Point defects in crystals that contain molybdenum: maximum shift of a host atom, outward shift of the neighbours, density of states near the Fermi level and defect formation energy

The following table contains calculated maximum shift of a host atom, outward shift of the neighbours, density of states near the Fermi level and defect formation energy for 12 point defects in crystals that contain molybdenum. The calculations used PBEsol as implemented in VASP.

```
crystal    crystal structure                                                defect  max. shift of a host atom (Å)  mean outward shift of neighbours (Å)  DOS within 0.4 eV of the Fermi level (states/eV per atom)  defect formation energy (eV)
PtMoO4                  Cmmm                   Mo-on-Pt antisite, cell of 24 atoms                           0.09                                 -0.05                                                       0.49                          -3.5
WMo3N4                 P-3m1                    Mo-on-W antisite, cell of 32 atoms                           0.01                                  0.01                                                       0.42                          -0.6
W2MoN3                  Amm2      Mo-on-W antisite (site 2 of 2), cell of 30 atoms                           0.03                                  0.03                                                       0.53                          -0.5
WMo3                  P4/mmm     W-on-Mo antisite (next to 8 Mo), cell of 32 atoms                           0.00                                  0.00                                                       0.62                           0.0
MoSi3C4                 P3m1             C vacancy (site 3 of 4), cell of 31 atoms                           0.20                                 -0.16                                                       0.27                           0.9
Nb3MoN4                P-6m2   N vacancy (next to 3 Mo and 3 Nb), cell of 31 atoms                           0.08                                 -0.02                                                       0.37                           1.3
MoP                 P6_3/mmc            Mo vacancy (site 2 of 2), cell of 31 atoms                           0.08                                 -0.08                                                       0.42                           1.7
Al2Mo3C               P4_132                          Mo vacancy, cell of 23 atoms                           0.15                                 -0.07                                                       0.55                           2.0
ReMoTe2S2               Imm2  Te vacancy (next to 1 Mo and 2 Re), cell of 23 atoms                           0.08                                  0.04                                                       0.39                           2.4
W3MoB8                  P3m1                          Mo vacancy, cell of 47 atoms                           0.08                                 -0.05                                                       0.27                           3.1
WMo                CsCl type                           W vacancy, cell of 31 atoms                           0.03                                 -0.02                                                       0.55                           3.2
HfMoN2                   P-6     Mo-on-Hf antisite (6-fold site), cell of 36 atoms                           0.06                                 -0.05                                                       0.30                           3.5
```

The largest and smallest values of the maximum shift of a host atom are those of the C vacancy in MoSi3C4 (0.20 Å) and the W-on-Mo antisite in WMo3 (0.00 Å). The table shows a tendency for the maximum shift of a host atom and the outward shift of the neighbours to vary in opposite directions. Although the Te vacancy in ReMoTe2S2 has a larger maximum shift of a host atom than the W vacancy in WMo (0.08 Å and 0.03 Å), its outward shift of the neighbours of 0.04 Å is larger than the -0.02 Å of the W vacancy in WMo. Averaged over the 5 crystals that contain tungsten, the maximum shift of a host atom is 0.03 Å. Over the other crystals it is 0.11 Å. Energies are for neutral defects. Atoms removed from or added to the crystal are taken from or returned to the pure elements.